Calculated values of mean nearest-neighbour distance, band gap and surface energy for 9 films that contain aluminium follow. Method: LDA. Program: GPAW 26.7.0.

```
crystal,crystal structure,film,mean nearest-neighbour distance (Å),band gap (eV),surface energy (J/m²)
AlIn2SbAs2(100),Imm2,4.3 Å,2.515,1.26,0.560
AlIn3As4(010),Cm,8.4 Å,2.511,1.05,0.681
AlAs(10-10),wurtzite,3.4 Å,2.381,2.41,0.685
Al2SbAs(11-20),R3m,14.6 Å,2.482,0.45,0.727
AlBAs2(11-20),R3m,9.1 Å,2.132,0.35,0.755
Al2Au(111),antifluorite,13.9 Å,2.559,0.00,1.263
Al4CuPt(100),I422,6.0 Å,2.474,0.00,1.599
InAlN2(110),I-42d,6.6 Å,1.886,1.04,2.096
AlRu(110),CsCl type,10.5 Å,2.547,0.00,2.611
```

- AlRu(110) has the highest surface energy in the table (2.611 J/m²), and AlIn2SbAs2(100) has the lowest surface energy (0.560 J/m²).
- In most cases, the band gap is smaller where the surface energy is higher.
- Compare InAlN2(110) and AlBAs2(11-20): surface energy 2.096 J/m² against 0.755 J/m², band gap 1.04 eV against 0.35 eV. Despite the higher surface energy, InAlN2(110) has the larger band gap.
- Similar surface energy, different band gap: AlIn3As4(010) with 0.681 J/m² and 1.05 eV, AlAs(10-10) with 0.685 J/m² and 2.41 eV.
- Mean surface energy: 0.682 J/m² for the 5 crystals that contain arsenic, 1.892 J/m² for the rest.